### Crystals that contain vanadium: formation energy and net spin moment per atom

This table lists the formation energy and net spin moment per atom of 9 crystals that contain vanadium, as calculated with PBEsol in VASP. No calculation is involved in the mean atomic mass, which is taken from the formula.

| crystal | mean atomic mass (u) | formation energy (eV/atom) | net moment per atom (μB) |
|---|---|---|---|
| TaVO4 (Pmmm) | 49.31 | -2.60 | 0.278 |
| NbVO4 (Pmma) | 34.64 | -2.49 | 0.326 |
| Li2VAlO4 (Pmmn) | 19.48 | -2.44 | 0.250 |
| VWO4 (Immm) | 49.80 | -2.26 | 0.008 |
| VRuBi2O6 (P4/mmm) | 66.60 | -1.30 | 0.057 |
| NaVS2 (R-3m) | 34.51 | -1.05 | 0.500 |
| VMnB4 (Pmmm) | 24.85 | -0.54 | 0.000 |
| TiV3Mn4B4 (Amm2) | 38.64 | -0.52 | 0.107 |
| VFeNi6 (Cmmm) | 57.37 | -0.15 | 0.588 |

Of all entries, VFeNi6 has the highest formation energy, at -0.15 eV/atom, and TaVO4 the lowest, at -2.60 eV/atom. Across the table, knowing the mean atomic mass of a crystal says little about its formation energy. A mean formation energy of -2.22 eV/atom is found for the 5 crystals that contain oxygen, against -0.57 eV/atom for the others.